I calculated the maximum atomic spin moments of 18 crystals that contain aluminium with r2SCAN+rVV10, using VASP, and the table lists the results. Before these calculations I relaxed the crystal structures with a different method, PBEsol. Unlike the other columns, the mean atomic mass comes from the formula and not from any calculation.

| crystal | structure | mean atomic mass (u) | max. spin moment of an atom (μB) |
|---|---|---|---|
| AlNi3 | Cu3Au type | 50.77 | 0.33 |
| Mn2AlB2 | Cmmm | 31.70 | 0.52 |
| TiAlBi2O6 | Amm2 | 58.88 | 0.53 |
| Al4CoNiRh2 | P4/mmm | 53.92 | 0.85 |
| TiAlO3 | R3c | 24.57 | 0.90 |
| AlFe2B2 | Cmmm | 32.06 | 1.57 |
| AlCoCuAg | I-4m2 | 64.33 | 1.78 |
| AlCoRu | Cmcm | 62.33 | 1.97 |
| MnAlFe2 | Heusler | 48.40 | 2.31 |
| AlFe3 | Cu3Au type | 48.63 | 2.50 |
| MnAlRu2 | Heusler | 71.02 | 2.87 |
| AlFeCo2 | Heusler | 50.17 | 2.89 |
| Al4FeHgS8 | F-43m | 44.35 | 3.42 |
| Mn4AlPd2Bi | Cm | 83.57 | 3.84 |
| AlFe3O6 | R3 | 29.05 | 4.02 |
| DyAlO3 | R-3c | 47.50 | 4.84 |
| EuAl2Si2 | P-3m1 | 52.42 | 6.45 |
| GdAl2GaO6 | Cm | 37.69 | 6.75 |

I find no clear connection between mean atomic mass and maximum atomic spin moment among these crystals. The maximum atomic spin moment ranges from 0.33 μB for AlNi3 to 6.75 μB for GdAl2GaO6.